Below are 7 crystals that contain arsenic with their volume per atom, formation energy and shear modulus. All values are calculated: SevenNet-l3i5, run in SevenNet.

| crystal | structure | volume per atom (Å³) | formation energy (eV/atom) | shear modulus (GPa) |
|---|---|---|---|---|
| Al2GaInSb2As2 | Cc | 28.23 | -0.25 | 22 |
| Al4SbAsP2 | Pmm2 | 23.63 | -0.45 | 32 |
| Zn2SiGeAs4 | Ama2 | 23.08 | -0.16 | 20 |
| Ga4In2AsP5 | Cm | 23.08 | -0.33 | 36 |
| TaWMo2As2P2 | Pm | 15.90 | -0.48 | 68 |
| AlGa2BAs2N2 | Pm | 15.03 | -0.19 | 26 |
| Mn3Ni3AsP2 | P-6 | 11.93 | -0.50 | 57 |

The formation energy ranges from -0.50 eV/atom for Mn3Ni3AsP2 to -0.16 eV/atom for Zn2SiGeAs4. Where the shear modulus is higher, the formation energy is mostly lower. Compare Ga4In2AsP5 and Al4SbAsP2. The shear modulus of Ga4In2AsP5 is higher (36 GPa against 32 GPa), but its formation energy, -0.33 eV/atom, is higher than that of Al4SbAsP2, -0.45 eV/atom. Averaged over the 4 crystals that contain phosphorus, the formation energy is -0.44 eV/atom. For the others it is -0.20 eV/atom.